Data set on sheets that contain vanadium: layer spacing, work function and net spin moment per atom

Calculated values of layer spacing, work function and net spin moment per atom are given for 13 sheets that contain vanadium. All calculations were carried out in VASP at the rev-vdW-DF2 level.

```
crystal                         form  layer spacing (Å)  work function (eV)  net moment per atom (μB)
VCrCl6                      2 layers               5.73                 6.1                     0.625
VCl3                        2 layers               5.77                 6.0                     0.500
VSnSe4                      2 layers               5.88                 5.6                     0.054
VS2                         4 layers               5.96                 6.2                     0.263
VFeBr6                      2 layers               6.00                 6.0                     0.759
VBr3                        2 layers               6.10                 5.7                     0.500
HfVSe4                      2 layers               6.10                 5.6                     0.185
VFe2Se4                     2 layers               6.25                 5.0                     0.889
VTeSe                       2 layers               6.30                 5.0                     0.293
HfVTe2S2                    2 layers               6.43                 5.3                     0.204
HfVTe4                      2 layers               6.63                 5.1                     0.228
VTe2      parallel, Te over a hollow               6.78                 5.2                     0.303
VClO                        2 layers               7.86                 5.4                     0.667
```

When the crystals are compared in pairs, the one with the larger work function usually has the smaller layer spacing. A counterexample is VClO, whose work function (5.4 eV) is larger than that of VFe2Se4 (5.0 eV) but whose layer spacing (7.86 Å) is larger than the value for VFe2Se4 (6.25 Å).